Results for point defects in crystals that contain oxygen: maximum gap near the Fermi level and defect formation energy

We calculated the maximum gap near the Fermi level and defect formation energy of 16 point defects in crystals that contain oxygen with PBEsol as implemented in Quantum ESPRESSO, and the values are collected in the table.

```
crystal     crystal structure                                                                                        defect  max. gap near the Fermi level (eV)  defect formation energy (eV)
GaInO3                    R3c                                                              H interstitial, cell of 41 atoms                               1.641                          1.02
AlIn3O6                    R3                                                             Al interstitial, cell of 41 atoms                               1.220                          1.49
Ba2ZrSnO6                I4/m                                                           Zr-on-Ba antisite, cell of 30 atoms                               1.660                          2.11
LaAlO3                   Imma                                                                  Al vacancy, cell of 39 atoms                               3.691                         12.24
BaTiO3                    R3m                                                                  Ti vacancy, cell of 34 atoms                               2.503                         14.43
ScInO3                    R32                                                           Sc-on-In antisite, cell of 40 atoms                               3.024                         -4.95
CdCO3                    R-3c                                                                   O vacancy, cell of 29 atoms                               2.558                          4.35
TiGe2SnO8                Cmmm                                                           Sn-on-Ge antisite, cell of 24 atoms                               1.870                          0.27
MgSiO3                   C2/m                                           O vacancy (next to 1 Mg and 2 Si), cell of 29 atoms                               2.397                          6.59
Li2NbBiO6                  R3                                                           Li-on-Nb antisite, cell of 40 atoms                               0.777                         11.37
SiGeO4                   Cmmm  O vacancy (next to 1 Ge and 2 Si), −1.5% biaxial strain in the (001) plane, cell of 23 atoms                               3.124                          4.72
BaO2                     Immm                          O vacancy, −1.6% biaxial strain in the (100) plane, cell of 23 atoms                               2.183                          0.68
ZrZnO3                    R3c                                                           Zr-on-Zn antisite, cell of 40 atoms                               3.714                         -1.29
ZrTi2Pb3O9                 Cm                                                    Pb vacancy (5-fold site), cell of 29 atoms                               1.976                          4.75
ScTaPb2O6                Amm2                                                    O vacancy (next to 1 Ta), cell of 29 atoms                               1.460                          5.45
Hf2SiGeO8               I-4m2                                                    O vacancy (next to 1 Ge), cell of 35 atoms                               3.698                          3.71
```

With 14.43 eV, the Ti vacancy in BaTiO3 showed the highest defect formation energy of all entries. At the other end, the defect formation energy of the Sc-on-In antisite in ScInO3 was -4.95 eV. The data gave no indication that the maximum gap near the Fermi level and the defect formation energy were related. A mean defect formation energy of -0.81 eV was found for the 3 crystals that contain indium, against 5.34 eV for the others.

All defects were neutral, and their energies refer to atoms exchanged with the pure elements.